**Table of maximum atomic spin moment and maximum gap near the Fermi level for point defects in crystals that contain magnesium**

The table below lists maximum atomic spin moment and maximum gap near the Fermi level for 11 point defects in crystals that contain magnesium. All values were calculated with PBEsol in the unnamed plane-wave code.

```
crystal    crystal structure                                     defect  max. spin moment of an atom (μB)  max. gap near the Fermi level (eV)
MgAl2O4                 Cmcm                 Cd-doped, cell of 70 atoms                               0.2                               4.480
MgF2                P4_2/mnm           H interstitial, cell of 25 atoms                               0.6                               3.134
MgI2                       –          Cu-doped, sheet, cell of 36 atoms                               0.3                               2.940
MgGeN2                Pna2_1                 Si-doped, cell of 32 atoms                               0.3                               2.929
MgHfTiO5                Amm2                 In-doped, cell of 48 atoms                               0.4                               2.879
MgSiN2                Pna2_1                 Se-doped, cell of 32 atoms                               0.1                               2.837
Mg3ZnO4                 R-3m                  N-doped, cell of 32 atoms                               0.4                               2.558
Mg2PN3                Cmc2_1                 Se-doped, cell of 36 atoms                               0.1                               2.422
Mg2AlAgS4              I-42m                 Na-doped, cell of 40 atoms                               0.1                               2.241
MgH2                  rutile                H vacancy, cell of 47 atoms                               0.0                               1.980
MgMn4O6                  P-1  O vacancy (site 3 of 3), cell of 32 atoms                               3.7                               0.346
```

I see no clear relation between maximum gap near the Fermi level and maximum atomic spin moment in this table. For maximum gap near the Fermi level, Cd-doped MgAl2O4 is at the top with 4.480 eV. The O vacancy in MgMn4O6 is at the bottom with 0.346 eV.